Comparing point defects in crystals that contain oxygen by maximum atomic spin moment and maximum gap near the Fermi level

Here are 9 point defects in crystals that contain oxygen with their maximum atomic spin moment and maximum gap near the Fermi level. Every value comes from an HSE06@PBE calculation run in GPAW. The atomic positions and cell shapes come from an earlier relaxation with PBE.

| crystal | crystal structure | defect | max. spin moment of an atom (μB) | max. gap near the Fermi level (eV) |
|---|---|---|---|---|
| BaZrO3 | Cmmm | 8.33% N, +0.8% biaxial strain in the (110) plane | 0.243 | 2.13 |
| ZrHfO4 | P-4m2 | Zr vacancy, cell of 23 atoms | 0.416 | 3.45 |
| MgZn3O4 | Pm-3m | F interstitial, cell of 33 atoms | 0.308 | 2.56 |
| WMoO6 | P4mm | O interstitial, cell of 33 atoms | 1.049 | 2.33 |
| SiO2 | C2 | 6.25% N | 0.284 | 3.58 |
| HfO2 | P2_1/c | W-doped, cell of 24 atoms | 1.346 | 2.85 |
| ZrO2 | P2_1/c | 12.5% N | 0.240 | 2.75 |
| TeO3 | R-3c | N-doped, cell of 32 atoms | 0.326 | 1.78 |
| HfSn3O8 | P2/m | 12.5% N | 0.310 | 2.15 |

In this table, maximum atomic spin moment and maximum gap near the Fermi level show no clear connection. No crystal in the table exceeds the maximum atomic spin moment of W-doped HfO2, at 1.346 μB, and none falls below that of ZrO2 with 12.5% N, at 0.240 μB.